Calculations with MACE-MPA-0 in MACE 0.3.16 gave the volume per atom and density of 9 crystals that contain rubidium. The table below shows the results.

```
crystal,volume per atom (Å³),density (g/cm³)
RbRuMoAs2 (I-4m2),23.7,6.047
RbH (rock salt),26.9,2.671
Rb2KInF6 (Fm-3m),20.1,3.619
RbF (P6_3/mmc),27.9,3.113
RbCuO (I4/mmm),23.0,3.979
RbI (rock salt),51.8,3.407
Rb3KCd4Cl12 (Im-3m),29.6,3.287
Rb4SnO4 (P-1),23.9,4.052
RbBr (zinc blende),58.5,2.348
```

RbRuMoAs2 has the highest density in the table (6.047 g/cm³). The lowest belongs to RbBr (2.348 g/cm³). Most crystals with a larger volume per atom show a lower density. RbI goes against this tendency when set beside RbH. Its volume per atom is larger (51.8 Å³ against 26.9 Å³). Its density is higher (3.407 g/cm³ against 2.671 g/cm³). The density of RbI exceeds that of RbH, even though RbI has the larger volume per atom. This follows from the mean atomic mass. For RbI it is 106 u, and for RbH it is 43 u. The higher mass more than makes up for the larger volume. With a volume per atom of 23.7 Å³, RbRuMoAs2 is close to Rb4SnO4 at 23.9 Å³. Yet the density of RbRuMoAs2 is 6.047 g/cm³, against 4.052 g/cm³ for Rb4SnO4.